**The formation energy, mean nearest-neighbour distance and transverse speed of sound of crystals of space group Cmmm as calculated**

The table below lists 11 crystals of space group Cmmm together with their formation energy, mean nearest-neighbour distance and transverse speed of sound, all of which were calculated with PBEsol in Quantum ESPRESSO.

```
crystal     formation energy (eV/atom)  mean nearest-neighbour distance (Å)  transverse speed of sound (km/s)
ScHfCo4Si4                       -0.83                               2.3432                              3.86
Si2SnPbO8                        -1.90                               1.8467                              3.96
SiGe2SnO8                        -1.94                               1.8584                              4.65
LaYRu4Si4                        -0.91                               2.5288                              3.32
ZrGe2SnO8                        -2.08                               1.9327                              4.15
SrCaFe4As4                       -0.56                               2.4628                              3.02
Na2YS2F                          -1.98                               2.4837                              3.13
TiGeO4                           -2.45                               1.9126                              4.86
Al3Pt5                           -0.91                               2.5968                              2.34
Na2YSe2F                         -1.88                               2.5637                              2.61
Si3SnO8                          -2.43                               1.8082                              5.58
```

The table suggests that the mean nearest-neighbour distance runs against the transverse speed of sound, so that a higher transverse speed of sound generally goes along with a smaller mean nearest-neighbour distance. Compare LaYRu4Si4 with SrCaFe4As4: LaYRu4Si4 has the higher transverse speed of sound, 3.32 km/s against 3.02 km/s, while its mean nearest-neighbour distance of 2.5288 Å is larger than the 2.4628 Å of SrCaFe4As4. Si3SnO8 stands out with a transverse speed of sound of 5.58 km/s, the highest in the table, while the transverse speed of sound of Al3Pt5, at 2.34 km/s, is the lowest. A mean transverse speed of sound of 4.64 km/s is found for the 5 crystals that contain oxygen, against 3.05 km/s for all the rest.

Calculations like these leave open whether every crystal listed here can be made. Some of them exist only on paper.